Table of formation energy and minimum direct gap for crystals of space group I-4

Values of formation energy and minimum direct gap for 12 crystals of space group I-4 are given below. They were computed with GPAW using PBEsol. The mean atomic mass is not a calculated result. It follows from the chemical formula.

| crystal | formation energy (eV/atom) | minimum direct gap (eV) | mean atomic mass (u) |
|---|---|---|---|
| ZrHfTiSiO8 | −3.2408 | 3.45 | 39.5 |
| WPb2TeO8 | −1.5017 | 2.36 | 71.2 |
| ZrHfTiSiS8 | −1.1649 | 0.56 | 50.2 |
| Li2AlInS4 | −1.1192 | 2.87 | 35.5 |
| ZrHfTiSiSe8 | −0.8694 | 0.20 | 81.5 |
| Li2CdSiSe4 | −0.7957 | 2.45 | 58.8 |
| LiZnPS4 | −0.6831 | 2.97 | 33.1 |
| LiGa2CuSe4 | −0.6666 | 0.89 | 65.7 |
| LiIn2CuSe4 | −0.6217 | 0.46 | 77.0 |
| ZrSnSe4 | −0.5807 | 1.07 | 87.6 |
| CaCu2GeSe4 | −0.5566 | 0.26 | 69.5 |
| AlGaIn2As4 | −0.2846 | 0.37 | 78.3 |

Among the crystals listed, minimum direct gap is largest for ZrHfTiSiO8 and smallest for ZrHfTiSiSe8, with 3.45 eV and 0.20 eV respectively. Crystals with a higher mean atomic mass tend to have a smaller minimum direct gap. One exception: mean atomic mass is 87.6 u for ZrSnSe4 and 69.5 u for CaCu2GeSe4, while minimum direct gap is 1.07 eV for ZrSnSe4 and 0.26 eV for CaCu2GeSe4, so the minimum direct gap of ZrSnSe4 is larger despite its higher mean atomic mass. The 3 crystals that contain copper have a mean minimum direct gap of 0.54 eV. For the others, the mean is 1.81 eV.